The electron affinity, minimum direct gap and ionisation energy of films with (010) faces

The table below lists the electron affinity, minimum direct gap and ionisation energy of 10 films with (010) faces, all calculated with HSE03 in the unnamed plane-wave code. The crystal structures used here had been relaxed beforehand with a different method, PBEsol.

| crystal | crystal structure | film | electron affinity (eV) | minimum direct gap (eV) | ionisation energy (eV) |
|---|---|---|---|---|---|
| SnO2(010) | Pbca | 4.8 Å | 5.557 | 3.7 | 9.3 |
| ZnCdO2(010) | Pmn2_1 | 18.3 Å | 5.455 | 0.7 | 6.1 |
| SiGeO4(010) | Cmmm | 6.1 Å | 4.969 | 4.1 | 9.1 |
| NbVO5(010) | Cm | 9.2 Å | 4.708 | 3.1 | 7.6 |
| Ta2O5(010) | Cmmm | 13.0 Å | 4.385 | 3.2 | 6.5 |
| AlInP2(010) | Pmc2_1 | 13.8 Å | 3.738 | 2.3 | 5.7 |
| Pb5Te2Se2S(010) | R3m | 8.8 Å | 3.556 | 1.5 | 4.9 |
| Y2ScInN4(010) | C2/m | 6.7 Å | 2.441 | 1.6 | 4.0 |
| Y2Hf2O7(010) | C2/m | 9.4 Å | 1.862 | 4.9 | 6.6 |
| Sc2TiSiO7(010) | Cm | 13.0 Å | 1.823 | 5.4 | 7.2 |

The minimum direct gap ranges from 0.7 eV for ZnCdO2(010) up to 5.4 eV for Sc2TiSiO7(010). Crystals with a higher ionisation energy tend to have a larger minimum direct gap as well. One exception is SnO2(010). Its ionisation energy of 9.3 eV is higher than the 7.2 eV of Sc2TiSiO7(010), but its minimum direct gap, at 3.7 eV, is smaller than that of Sc2TiSiO7(010), at 5.4 eV.